Films that contain tin: work function and density of states near the Fermi level

Below are 6 films that contain tin with their work function and density of states near the Fermi level. The values come from revPBE calculations run in SIESTA. Before these calculations, the structures had been relaxed with PBEsol.

```
crystal	crystal structure	film	work function (eV)	DOS within 0.2 eV of the Fermi level (states/eV per atom)
SrSnP(100)	P4/nmm	4.3 Å	2.98	0.3
VSnH(11-20)	P-6m2	8.1 Å	3.73	0.7
Rh2Sn(010)	Pnma	8.4 Å	4.23	0.9
Cu2AgSn(100)	Pmn2_1	6.7 Å	4.33	0.4
LaSn2(100)	Cmmm	4.5 Å	2.89	0.8
Ga10Sn3C2(0001)	–	12 Å, Sn at the surface	4.45	0.5
```

Rh2Sn(010) has the highest density of states near the Fermi level in the table, 0.9 states/eV per atom. The lowest density of states near the Fermi level belongs to SrSnP(100), at 0.3 states/eV per atom. The density of states near the Fermi level and the work function show no clear relation in this table.